### The electron affinity, band gap and ionisation energy of films with (110) faces

The electron affinity, band gap and ionisation energy of 16 films with (110) faces are given in the table below. None of these values is measured: each was calculated with PBE in GPAW 26.7.0. All structures had first been relaxed with PBEsol, and these relaxed structures were then used for the calculations.

| crystal | crystal structure | film | electron affinity (eV) | band gap (eV) | ionisation energy (eV) |
|---|---|---|---|---|---|
| SrF2(110) | fluorite | 10.2 Å | 0.9 | 5.499 | 6.43 |
| LiF(110) | rock salt | 21.3 Å | 1.0 | 6.111 | 7.15 |
| PbS(110) | rock salt | 4.2 Å | 2.9 | 1.747 | 4.64 |
| LiAgTe(110) | half-Heusler | 9.2 Å | 3.1 | 1.211 | 4.32 |
| Pb3TeSe2(110) | I4/mmm | 6.2 Å | 3.3 | 0.951 | 4.26 |
| CdTe(110) | zinc blende | 6.9 Å | 3.6 | 1.614 | 5.20 |
| AlCuSe2(110) | I-42d | 7.9 Å | 3.7 | 1.367 | 5.07 |
| PbTe(110) | rock salt | 13.6 Å | 4.0 | 0.722 | 4.68 |
| MgCdSe2(110) | I-42d | 12.7 Å | 4.1 | 1.934 | 6.05 |
| Sn(110) | diamond | 11.6 Å, H-capped | 4.1 | 0.346 | 4.48 |
| KBiS2(110) | P4/mmm | 17.8 Å | 4.2 | 0.152 | 4.32 |
| SiO2(110) | C222_1 | 13.0 Å | 4.3 | 1.722 | 6.04 |
| HgTe(110) | zinc blende | 13.8 Å | 4.4 | 0.364 | 4.81 |
| BP(110) | – | 10 Å, P at the surface | 4.9 | 0.512 | 5.36 |
| HfSnS4(110) | Imma | 7.7 Å | 5.2 | 0.942 | 6.16 |
| SnSiO4(110) | C222_1 | 15.3 Å | 5.7 | 2.617 | 8.27 |

SnSiO4(110) comes out with the highest ionisation energy in the table, 8.27 eV, whilst Pb3TeSe2(110) has the lowest ionisation energy, 4.26 eV. Broadly speaking, the band gap and the ionisation energy rise together, though there are some exceptions. PbS(110) goes against this. Its band gap is larger than that of HfSnS4(110) (1.747 eV against 0.942 eV), yet its ionisation energy is lower (4.64 eV against 6.16 eV).